**Calculated maximum shift of a host atom, defect formation energy and outward shift of the neighbours of magnesium vacancies in crystals that contain antimony**

The maximum shift of a host atom, defect formation energy and outward shift of the neighbours of 8 magnesium vacancies in crystals that contain antimony were calculated with r2SCAN by means of VASP. The values are reported in the table below.

| crystal | crystal structure | defect | max. shift of a host atom (Å) | defect formation energy (eV) | mean outward shift of neighbours (Å) |
|---|---|---|---|---|---|
| MgSb2O6 | P4_2/mnm | Mg vacancy, cell of 35 atoms | 0.087 | 10.78 | 0.1 |
| Mg2BiSb3O12 | Cmm2 | Mg vacancy (site 1 of 2), cell of 35 atoms | 0.094 | 10.77 | 0.1 |
| Mg6SbAs3 | Cm | Mg vacancy (site 1 of 6), cell of 29 atoms | 0.252 | 2.39 | 0.0 |
| Mg3Sb2P4 | P-43m | Mg vacancy, cell of 35 atoms | 0.921 | 1.99 | 0.4 |
| Mg3Sb2 | P-3m1 | Mg vacancy (6-fold site), cell of 44 atoms | 0.103 | 1.34 | 0.0 |
| Mg14SiSb | P-6m2 | Mg vacancy (next to 12 Mg), cell of 31 atoms | 0.135 | 1.03 | 0.0 |
| MgCuSb | half-Heusler | Mg vacancy, cell of 23 atoms | 0.061 | 0.96 | -0.1 |
| Mg14AgSb | P-6m2 | Mg vacancy (next to 10 Mg and 2 Sb), cell of 31 atoms | 0.127 | 0.61 | 0.0 |

A tendency is seen for the defect formation energy to increase with the outward shift of the neighbours: crystals with a larger outward shift of the neighbours mostly show a higher defect formation energy. An exception is provided by the Mg vacancy in Mg3Sb2P4 and the Mg vacancy in MgSb2O6. The outward shift of the neighbours is larger for the Mg vacancy in Mg3Sb2P4, at 0.4 Å compared with 0.1 Å, yet the defect formation energy of the Mg vacancy in Mg3Sb2P4 is lower, at 1.99 eV compared with 10.78 eV. Among the crystals listed, the Mg vacancy in MgSb2O6 has the highest defect formation energy, at 10.78 eV, whereas the lowest defect formation energy, 0.61 eV, belongs to the Mg vacancy in Mg14AgSb. Only neutral defects are considered, and the atoms added or removed are exchanged with the pure elements.